### Sheets that contain selenium, calculated effective electron mass, electron affinity, ionisation energy and effective hole mass

Below are effective electron mass, electron affinity, ionisation energy and effective hole mass of 8 sheets that contain selenium, all computed with LDA in VASP. Structural relaxation used a different method, PBE+D3(BJ).

| crystal | form | electron mass (mₑ) | electron affinity (eV) | ionisation energy (eV) | hole mass (mₑ) |
|---|---|---|---|---|---|
| WSeS | 3 layers | 0.571 | 4.179 | 5.187 | 0.982 |
| MoSe2 | 2 layers | 0.662 | 4.257 | 5.300 | 1.320 |
| GaSe | 4 layers | 0.119 | 4.501 | 5.402 | 1.778 |
| As2Se3 | single layer | 0.942 | 4.090 | 5.446 | 0.406 |
| As4Se3S3 | 2 layers | 0.159 | 4.727 | 5.497 | 0.390 |
| GaInSeS | single layer | 0.190 | 4.841 | 6.042 | 0.273 |
| ZrSnSe3S | single layer | 0.550 | 5.496 | 6.176 | 0.276 |
| Sn2SeS3 | 2 layers | 0.355 | 5.574 | 6.594 | 0.443 |

Ionisation energy ranges from 5.187 eV for WSeS to 6.594 eV for Sn2SeS3. Crystals with a higher ionisation energy mostly have a larger electron affinity as well. Against this tendency, the ionisation energy of As2Se3 exceeds that of MoSe2 (5.446 eV against 5.300 eV), while its electron affinity is smaller: 4.090 eV against 4.257 eV. Averaged over the 5 crystals that contain sulfur, the ionisation energy is 5.899 eV. Over the remaining crystals it is 5.383 eV.